The table lists mean nearest-neighbour distance, maximum zone-centre phonon frequency without LO shift and minimum optical phonon frequency for 11 crystals of three elements, calculated with SevenNet-0 in SevenNet.

| crystal | structure | mean nearest-neighbour distance (Å) | max. phonon at Γ, no LO shift (cm⁻¹) | min. optical phonon at Γ (cm⁻¹) |
|---|---|---|---|---|
| NiCu2Ag | F-43m | 2.5735 | 213 | 135.7 |
| In2Ni3Bi2 | C2/m | 2.6401 | 194 | 45.7 |
| Mn3Ga2Fe3 | Amm2 | 2.4727 | 255 | 68.8 |
| ZnAlCd | P4mm | 2.7645 | 228 | 39.8 |
| CuPtMo2 | Pmm2 | 2.6528 | 198 | 51.1 |
| Fe2Ni5Rh | Pmmm | 2.4911 | 277 | 115.7 |
| BeGeN2 | I-42d | 1.8017 | 722 | 233.7 |
| Sr2Cl2O | Cmmm | 2.7237 | 396 | −55.1 |
| ErZrHf2 | Pmm2 | 3.1837 | 113 | 36.0 |
| BaPbO3 | cubic perovskite | 2.3599 | 488 | 52.4 |
| HfTaW | Imma | 2.8508 | 170 | 37.4 |

The largest mean nearest-neighbour distance belongs to ErZrHf2, at 3.1837 Å, and the smallest mean nearest-neighbour distance to BeGeN2, at 1.8017 Å. On the whole, the minimum optical phonon frequency is lower for crystals whose mean nearest-neighbour distance is larger. The tendency fails for NiCu2Ag compared with BaPbO3. Its mean nearest-neighbour distance is larger (2.5735 Å against 2.3599 Å), but its minimum optical phonon frequency is higher (135.7 cm⁻¹ against 52.4 cm⁻¹).

Where a frequency in the table is negative, it is imaginary, and the structure is not stable in this arrangement.